Single layers: ionisation energy and band gap

Using GPAW at the HSE06@PBE level, we calculated the ionisation energy and band gap of 12 single layers. The values are listed below. The crystal structures had been relaxed with r2SCAN before these calculations were carried out.

```
crystal        ionisation energy (eV)  band gap (eV)
AlCl3                             8.9          7.118
RbF                               7.3          6.621
ZnCl2                             8.9          6.096
CdMoTeO6                          8.9          4.652
PbI2                              6.9          3.195
AlGa3In4Se2S6                     6.6          2.753
Ga2InSe2S                         6.3          2.582
GeS                               5.5          2.460
PbS                               4.9          2.317
SnS                               5.2          2.236
Hf2SeS3                           6.6          1.855
SnSe2                             6.5          1.445
```

Of the crystals in the table, AlCl3 has the largest band gap (7.118 eV) and SnSe2 the smallest band gap (1.445 eV). The ionisation energy and the band gap broadly move together. A crystal with a higher ionisation energy will usually have a larger band gap, though not always. The trend does not hold everywhere. Compare Hf2SeS3 and GeS, with an ionisation energy of 6.6 eV and 5.5 eV respectively. Although Hf2SeS3 has the higher ionisation energy, its band gap of 1.855 eV is smaller than the 2.460 eV found for GeS. The mean band gap is 2.367 eV among the 6 crystals that contain sulfur and 4.854 eV among the remainder.